Results for elemental crystals: Fermi velocity and density of states near the Fermi level

This memo covers 6 elemental crystals. For each, Fermi velocity and density of states near the Fermi level were calculated with PBE+rVV10L, using VASP 6.6.1. Before these calculations, the structures were relaxed with PBE.

```
crystal  structure  mean Fermi velocity (×10⁵ m/s)  DOS within 0.2 eV of the Fermi level (states/eV per atom)
In          I4/mmm                            14.4                                                        0.5
In             fcc                            14.0                                                        0.5
Mo             bcc                             7.9                                                        0.6
Tc             fcc                             6.7                                                        1.1
Pt             fcc                             4.1                                                        1.9
Fe             bcc                             4.0                                                        1.0
```

In most cases, a higher Fermi velocity goes with a lower density of states near the Fermi level. Compare Tc and Fe. Fermi velocity: 6.7 ×10⁵ m/s and 4.0 ×10⁵ m/s. Density of states near the Fermi level: 1.1 states/eV per atom and 1.0 states/eV per atom. So Tc has the higher Fermi velocity but the higher density of states near the Fermi level. In (I4/mmm) has the highest Fermi velocity in the table, at 14.4 ×10⁵ m/s. Fe has the lowest, at 4.0 ×10⁵ m/s.